The table lists the density, mean nearest-neighbour distance, formation energy and band gap of 9 crystals that contain potassium, calculated with r2SCAN in GPAW.

```json
[
  {"crystal": "KHF2", "structure": "I4/mcm", "density (g/cm³)": 2.446, "mean nearest-neighbour distance (Å)": 1.54, "formation energy (eV/atom)": -2.4221, "band gap (eV)": 8.0},
  {"crystal": "K2ICl", "structure": "P4/mmm", "density (g/cm³)": 2.610, "mean nearest-neighbour distance (Å)": 3.37, "formation energy (eV/atom)": -1.9841, "band gap (eV)": 4.9},
  {"crystal": "K2TiCl6", "structure": "Fm-3m", "density (g/cm³)": 2.406, "mean nearest-neighbour distance (Å)": 2.59, "formation energy (eV/atom)": -2.0842, "band gap (eV)": 2.4},
  {"crystal": "CsK3Na4Se4", "structure": "P-43m", "density (g/cm³)": 2.664, "mean nearest-neighbour distance (Å)": 3.17, "formation energy (eV/atom)": -1.1798, "band gap (eV)": 2.3},
  {"crystal": "KTaO3", "structure": "Pnma", "density (g/cm³)": 5.877, "mean nearest-neighbour distance (Å)": 2.06, "formation energy (eV/atom)": -2.6372, "band gap (eV)": 2.3},
  {"crystal": "K2PdCl4", "structure": "P4/mmm", "density (g/cm³)": 2.667, "mean nearest-neighbour distance (Å)": 2.58, "formation energy (eV/atom)": -1.6193, "band gap (eV)": 1.7},
  {"crystal": "CsK2Sb", "structure": "Heusler", "density (g/cm³)": 3.444, "mean nearest-neighbour distance (Å)": 3.74, "formation energy (eV/atom)": -0.5712, "band gap (eV)": 1.6},
  {"crystal": "K2TaCl6", "structure": "Fm-3m", "density (g/cm³)": 3.292, "mean nearest-neighbour distance (Å)": 2.64, "formation energy (eV/atom)": -1.8617, "band gap (eV)": 0.0},
  {"crystal": "KAu5", "structure": "P6/mmm", "density (g/cm³)": 13.043, "mean nearest-neighbour distance (Å)": 2.90, "formation energy (eV/atom)": -0.2473, "band gap (eV)": 0.0}
]
```

Among these crystals, the mean nearest-neighbour distance of CsK2Sb is largest, at 3.74 Å. That of KHF2 is smallest, at 1.54 Å. A larger mean nearest-neighbour distance mostly goes with a higher formation energy. Compared with K2PdCl4, K2ICl has a larger mean nearest-neighbour distance, 3.37 Å against 2.58 Å, and nevertheless a lower formation energy, −1.9841 eV/atom against −1.6193 eV/atom.